We calculated density, band gap and lattice parameter a for 10 crystals of space group R-3c that contain oxygen. The runs used r2SCAN+rVV10 in VASP 6.6.1. Results are in the table. The calculations do not give the mean atomic mass. The formula fixes it.

| crystal | density (g/cm³) | band gap (eV) | mean atomic mass (u) | a (Å) |
|---|---|---|---|---|
| Y2O3 | 5.2 | 4.96 | 45 | 5.78 |
| LaGaO3 | 7.3 | 4.48 | 51 | 5.52 |
| In2O3 | 7.2 | 1.77 | 56 | 5.51 |
| TaAgO3 | 9.3 | 2.20 | 67 | 5.51 |
| LaAlO3 | 6.6 | 4.36 | 43 | 5.35 |
| Sc2O3 | 3.9 | 4.74 | 28 | 5.34 |
| YAlO3 | 5.4 | 5.65 | 33 | 5.25 |
| V2O3 | 5.0 | 0.00 | 30 | 4.97 |
| AlGaO3 | 5.3 | 3.74 | 29 | 4.94 |
| B2O3 | 2.4 | 5.38 | 14 | 4.36 |

Y2O3 has the largest lattice parameter a in the table, at 5.78 Å. B2O3 has the smallest, at 4.36 Å. Crystals with a larger lattice parameter a mostly have a higher mean atomic mass as well. Compare Y2O3 and TaAgO3. Lattice parameter a: 5.78 Å and 5.51 Å. Mean atomic mass: 45 u and 67 u. So Y2O3 has the larger lattice parameter a but the lower mean atomic mass.